Computed elastic constant C12 and band gap of crystals of three elements

The table lists elastic constant C12 and band gap for 6 crystals of three elements. All values were calculated with PBEsol+D3(BJ) in GPAW 26.7.0.

\begin{tabular}{lrrr}
\hline
crystal & structure & C12 (GPa) & band gap (eV) \\
\hline
B2SbAs & P-4m2 & 24 & 0.7 \\
Hg2SeS & P-4m2 & 42 & 0.0 \\
ZnCd3Te4 & P-43m & 43 & 0.9 \\
GaBP2 & R3m & 54 & 0.1 \\
Al3AsP2 & P3m1 & 57 & 1.2 \\
Zn4SeS3 & P-43m & 68 & 1.9 \\
\hline
\end{tabular}

- Of all entries, Zn4SeS3 has the highest elastic constant C12 (68 GPa). B2SbAs has the lowest (24 GPa).
- As a tendency, a larger band gap goes with a higher elastic constant C12.
- B2SbAs and Hg2SeS go against the tendency. The band gap is larger for B2SbAs, at 0.7 eV against 0.0 eV. Its elastic constant C12 is still lower, at 24 GPa against 42 GPa.